The table below lists the defect formation energy and maximum atomic spin moment of 12 point defects in crystals that contain cobalt. All values were calculated with PBE using Quantum ESPRESSO.

```
crystal    crystal structure                                                       defect  defect formation energy (eV)  max. spin moment of an atom (μB)
FeCo               CsCl type                          Co-on-Fe antisite, cell of 32 atoms                          0.52                              2.86
Fe2Co3                I4/mmm           Fe-on-Co antisite (14-fold site), cell of 25 atoms                         -0.15                              2.78
Sr2Co2O5              P4/mmm                   O vacancy (next to 2 Co), cell of 35 atoms                          2.29                              2.32
KCoO2                  I-42d                                  O vacancy, cell of 31 atoms                          2.71                              2.12
Co23B6                 Fm-3m                             B interstitial, cell of 30 atoms                          0.87                              1.98
CoRh                    R-3m                          Co-on-Rh antisite, cell of 32 atoms                         -0.16                              1.96
TiAl5CoMo             P4/mmm  Co-on-Al antisite (next to 8 Al and 4 Mo), cell of 32 atoms                          1.01                              1.70
AlCo                   P2_13                          Co-on-Al antisite, cell of 32 atoms                          2.20                              1.70
ScCo2            cubic Laves                                 Co vacancy, cell of 23 atoms                          1.95                              1.25
Al3CoPtRh               P4mm                          Rh-on-Pt antisite, cell of 24 atoms                         -0.34                              0.72
ZnCoO3                   R-3                             O interstitial, cell of 41 atoms                          2.07                              0.70
Al2CoCu               P4/mmm                          Al-on-Cu antisite, cell of 32 atoms                          0.91                              0.46
```

When the entries are compared, no systematic connection is found between the defect formation energy and the maximum atomic spin moment. The values of the maximum atomic spin moment extend from 0.46 μB, obtained for the Al-on-Cu antisite in Al2CoCu, up to 2.86 μB, obtained for the Co-on-Fe antisite in FeCo. The defects are neutral, and their energies refer to atoms exchanged with the pure elements.